The values below were calculated, not measured. They cover volume per atom, lattice parameter c, density and elastic constant C13 for 7 crystals of space group I-4 that contain selenium and were obtained with PBE in VASP.

```
crystal     volume per atom (Å³)  c (Å)  density (g/cm³)  C13 (GPa)
ZnIn2Se4                  28.406  11.77            5.102      21.15
Ga2HgSe4                  27.167  11.01            5.728      25.26
ZnHgSiSe4                 26.981  10.47            5.363      26.70
ZnAlInSe4                 26.471  11.64            4.688      23.54
AlGaAg2Se4                25.504  11.19            5.114      43.91
Li2CdSiSe4                24.945  11.22            3.913      28.38
Zn4TeSe2S                 24.077  11.53            4.993      44.17
```

A tendency showed between volume per atom and elastic constant C13: as one rose, the other mostly fell. The comparison of Ga2HgSe4 with ZnAlInSe4 ran the other way. With 27.167 Å³ against 26.471 Å³, Ga2HgSe4 had the larger volume per atom, yet its elastic constant C13 of 25.26 GPa was higher than the 23.54 GPa of ZnAlInSe4.